## Lattice parameter a and bulk modulus for crystals with the rock-salt structure that contain tellurium

10 crystals with the rock-salt structure that contain tellurium, lattice parameter a and bulk modulus. All values calculated with MACE-MPA-0 in MACE.

<table>
<tr><th>crystal</th><th>a (Å)</th><th>bulk modulus (GPa)</th></tr>
<tr><td>GaTe</td><td>5.92</td><td>49.19</td></tr>
<tr><td>ZnTe</td><td>5.76</td><td>47.26</td></tr>
<tr><td>PbTe</td><td>6.57</td><td>38.52</td></tr>
<tr><td>InTe</td><td>6.30</td><td>35.84</td></tr>
<tr><td>GeTe</td><td>6.01</td><td>49.09</td></tr>
<tr><td>AlTe</td><td>5.88</td><td>36.74</td></tr>
<tr><td>NdTe</td><td>6.36</td><td>57.38</td></tr>
<tr><td>LaTe</td><td>6.49</td><td>55.12</td></tr>
<tr><td>EuTe</td><td>6.53</td><td>38.72</td></tr>
<tr><td>BaTe</td><td>7.08</td><td>30.81</td></tr>
</table>

Bulk modulus ranges from 30.81 GPa for BaTe to 57.38 GPa for NdTe. Sorting by bulk modulus gives no clear pattern in lattice parameter a. Down one group, with the other element fixed, the bulk modulus does not change in one direction: AlTe 36.74 GPa, GaTe 49.19 GPa, InTe 35.84 GPa.